# Band gaps for a set of crystals of space group P-3m1 that contain oxygen

The table lists the band gaps of 11 crystals of space group P-3m1 that contain oxygen, calculated with LAK in VASP. Structural relaxation was carried out beforehand with PBEsol. The mean atomic mass is not a calculated result but follows directly from the chemical formula.

```
crystal     band gap (eV)  mean atomic mass (u)
ScAl2InO6           3.896                 30.97
LuScMn2O6           0.000                 42.58
ScGa3Cu4O8          1.457                 39.77
AlGa2InO6           3.149                 37.72
ScGaCu2O4           1.591                 38.22
Gd2SO2              3.391                 75.71
AlGa3Cu4O8          1.608                 38.65
Lu2SO2              3.887                 82.80
LaIn2SbO6           1.065                 58.63
Ba3Zr2SnO9          4.673                 57.14
Y2SO2               3.729                 48.37
```

Among the listed crystals, the band gap is largest for Ba3Zr2SnO9 (4.673 eV) and smallest for LuScMn2O6 (0.000 eV). Sorting the crystals by mean atomic mass does not produce any clear ordering in band gap. For the 3 crystals that contain sulfur, the mean band gap is 3.669 eV. For the remaining crystals it is 2.180 eV.